For 15 zirconium vacancies, the maximum shift of a host atom and outward shift of the neighbours were calculated with PET-MAD-S 1.6, using UPET. The results are given in the following table.

| crystal | crystal structure | defect | max. shift of a host atom (Å) | mean outward shift of neighbours (Å) |
|---|---|---|---|---|
| Zr2CuSe4 | spinel | Zr vacancy, cell of 27 atoms | 0.17 | 0.012 |
| ZrTiSi2 | P2_1/m | Zr vacancy, cell of 31 atoms | 0.14 | -0.095 |
| Zr3TiN4 | P4/mmm | Zr vacancy (site 1 of 2), +0.75% biaxial strain in the (001) plane, cell of 31 atoms | 0.10 | 0.087 |
| ZrHf3N4 | P4/mmm | Zr vacancy, cell of 31 atoms | 0.07 | 0.030 |
| ZrB2 | P6/mmm | Zr vacancy, cell of 23 atoms | 0.02 | -0.017 |
| Zr3Ti2C5 | C2/m | Zr vacancy (site 1 of 2), cell of 29 atoms | 0.11 | 0.072 |
| ZrSi2 | Cmcm | Zr vacancy, cell of 29 atoms | 0.17 | -0.101 |
| Zr2Al4C5 | R-3m | Zr vacancy, cell of 32 atoms | 0.15 | 0.134 |
| ZrZnNi4 | F-43m | Zr vacancy, cell of 23 atoms | 0.35 | -0.080 |
| Zr3HfN4 | Imm2 | Zr vacancy (site 1 of 2), cell of 31 atoms | 0.10 | 0.096 |
| ZrHf2C2N | P3m1 | Zr vacancy, +2.4% biaxial strain in the (0001) plane, cell of 23 atoms | 0.14 | 0.109 |
| ZrTiN2 | Cmmm | Zr vacancy (site 1 of 2), cell of 31 atoms | 0.11 | 0.050 |
| Zr2CN | P4/mmm | Zr vacancy (next to 6 N), cell of 47 atoms | 0.11 | 0.095 |
| Zr2HfTi2N5 | Cm | Zr vacancy (site 2 of 2), cell of 29 atoms | 0.13 | 0.059 |
| ZrN | rock salt | Zr vacancy, cell of 31 atoms | 0.07 | 0.067 |

For these crystals, the outward shift of the neighbours was not a useful guide to the maximum shift of a host atom, as the two showed no clear relation. The maximum shift of a host atom ranged from 0.02 Å for the Zr vacancy in ZrB2 to 0.35 Å for the Zr vacancy in ZrZnNi4.